### The mean nearest-neighbour distance and lattice parameter b of crystals of space group Fddd that contain selenium

We calculated the mean nearest-neighbour distance and lattice parameter b of 6 crystals of space group Fddd that contain selenium with PET-OMAD-S, using UPET, and collect the results here. The mean atomic mass is not a result of the calculations. It follows directly from the formula.

| crystal | mean nearest-neighbour distance (Å) | b (Å) | mean atomic mass (u) |
|---|---|---|---|
| Na2Pd3Se4 | 2.597 | 10.254 | 75.7 |
| AgAuSe | 2.538 | 10.270 | 127.9 |
| K2Pd3Se4 | 2.672 | 10.958 | 79.3 |
| Rb2Pd3Se4 | 2.706 | 11.063 | 89.6 |
| Cs2Pd3Se4 | 2.737 | 11.188 | 100.1 |
| Cs2NbCuSe4 | 2.719 | 14.420 | 92.3 |

The mean nearest-neighbour distance and the lattice parameter b tend to move in the same direction here, so crystals with a larger mean nearest-neighbour distance generally have a larger lattice parameter b. The trend does not hold for Na2Pd3Se4 and AgAuSe. With 2.597 Å against 2.538 Å, Na2Pd3Se4 has the larger mean nearest-neighbour distance, and still its lattice parameter b, at 10.254 Å, is smaller than that of AgAuSe, at 10.270 Å. The lattice parameter b spans from 10.254 Å for Na2Pd3Se4 to 14.420 Å for Cs2NbCuSe4.